Listed here are 8 crystals of space group Im-3m that contain copper together with their longitudinal speed of sound and lattice parameter a. The calculations used PET-OMAD-S as implemented in UPET 0.3.1.

| crystal | longitudinal speed of sound (km/s) | a (Å) |
|---|---|---|
| Y4CuIr3 | 3.946 | 6.782 |
| YSc3Cu4 | 4.896 | 6.533 |
| Sc4CuAg3 | 4.583 | 6.685 |
| Sc4Cu3Ag | 4.952 | 6.516 |
| Y3ScCu4 | 4.485 | 6.747 |
| Y4Cu3Ir | 4.247 | 6.816 |
| Sc4Cu3Ru | 5.256 | 6.391 |
| Sc4CuRu3 | 5.295 | 6.346 |

As a rule, the entries with a larger lattice parameter a are those with a lower longitudinal speed of sound. Compare Y4Cu3Ir with Y4CuIr3. Y4Cu3Ir has the larger lattice parameter a, 6.816 Å against 6.782 Å, and still its longitudinal speed of sound of 4.247 km/s is higher than the 3.946 km/s of Y4CuIr3. Of all entries, Y4Cu3Ir has the largest lattice parameter a (6.816 Å) and Sc4CuRu3 the smallest (6.346 Å). The 4 crystals that contain yttrium have a mean lattice parameter a of 6.720 Å, the others one of 6.484 Å.